**Computed elastic constant C33 and minimum direct gap for crystals of space group R3m**

I've put the elastic constant C33 and minimum direct gap of 12 crystals of space group R3m into the table below. The figures come from PBE calculations run in the unnamed plane-wave code.

```
crystal     C33 (GPa)  minimum direct gap (eV)
CaZnAsI          3.32                      1.1
CaZnPI           4.52                      1.7
SnPbTeS         38.34                      0.3
VAu3Se3S        51.63                      0.7
Pb4TeSeS2       69.33                      0.6
Sn4SeS7         79.61                      1.0
ZnCd3Se3S       83.04                      0.7
AlIn3As2P2     113.89                      0.3
Al4SbAsP2      138.32                      0.6
V2MnCoBi2      178.84                      0.3
V2MnCoSb2      229.77                      0.2
V2MnCoAs2      298.37                      0.2
```

- The elastic constant C33 is highest for V2MnCoAs2, at 298.37 GPa, and lowest for CaZnAsI, at 3.32 GPa.
- In most cases a larger minimum direct gap goes with a lower elastic constant C33, although there are exceptions.
- There are exceptions, such as ZnCd3Se3S compared with SnPbTeS. The minimum direct gap is larger for ZnCd3Se3S, at 0.7 eV rather than 0.3 eV, and yet the elastic constant C33 is higher, at 83.04 GPa rather than 38.34 GPa.
- In V2MnCoAs2 298.37 GPa, V2MnCoSb2 229.77 GPa, V2MnCoBi2 178.84 GPa, where only one element moves down its group, the elastic constant C33 goes down steadily.